Calculated net spin moments per atom of crystals of space group R3m

We calculated the net spin moments per atom of 13 crystals of space group R3m with LAK, using VASP 6.6.1, and list them in the following table. Lattice parameters and atomic positions were fixed at the values from a PBEsol relaxation. The mean atomic mass is not a calculated result but follows from the chemical formula.

| crystal | net moment per atom (μB) | mean atomic mass (u) |
|---|---|---|
| CrAgS2 | 0.75 | 56.0 |
| Co2NiCu2 | 0.86 | 60.7 |
| BiFeO3 | 0.99 | 62.6 |
| Cr3Fe2Se8 | 0.62 | 69.2 |
| MnInBr3 | 1.00 | 81.9 |
| MnZnTe2 | 1.25 | 93.9 |
| CoCu2Pt | 0.54 | 95.3 |
| Co7W3Mo3 | 0.99 | 96.3 |
| MnCdTe2 | 1.25 | 105.6 |
| MnHgTe2 | 1.25 | 127.7 |
| GdYPt2Sb2 | 1.17 | 146.6 |
| GdYPt2Pb2 | 1.36 | 175.1 |
| GdYPt2Bi2 | 1.17 | 175.7 |

- Of all entries, GdYPt2Pb2 has the largest net spin moment per atom, at 1.36 μB, and CoCu2Pt the smallest net spin moment per atom, at 0.54 μB.
- In most cases, the larger the net spin moment per atom, the higher the mean atomic mass.
- Compared with CoCu2Pt, BiFeO3 has a larger net spin moment per atom (0.99 μB versus 0.54 μB) and yet a lower mean atomic mass (62.6 u versus 95.3 u).
- The mean net spin moment per atom is 1.25 μB among the 3 crystals that contain tellurium and 0.94 μB among the rest.